Here the degree of spin polarisation near the Fermi level and net spin moment per atom of 9 crystals of two elements are shown. Each value was calculated in the unnamed code, with PBEsol as the method. The structures were not relaxed in these calculations. They had already been relaxed with PBE.

```
crystal,structure,degree of spin polarisation (%),net moment per atom (μB)
Ni2Cu5,R-3m,17,0.059
Fe2Ni,I4/mmm,35,1.881
Co3Ir,R-3m,37,1.366
Ni3Ir,R-3m,42,0.566
Fe4Co3,R-3m,56,2.147
Fe4Ni3,R-3m,57,1.744
Co2Cu,I4/mmm,67,1.058
Fe4Pd3,R-3m,69,1.756
Ni2Cu,I4/mmm,70,0.308
```

In this table, net spin moment per atom and degree of spin polarisation near the Fermi level are not related in any clear way. For Fe4Co3, the net spin moment per atom is largest in the table, at 2.147 μB. For Ni2Cu5, it is smallest, at 0.059 μB.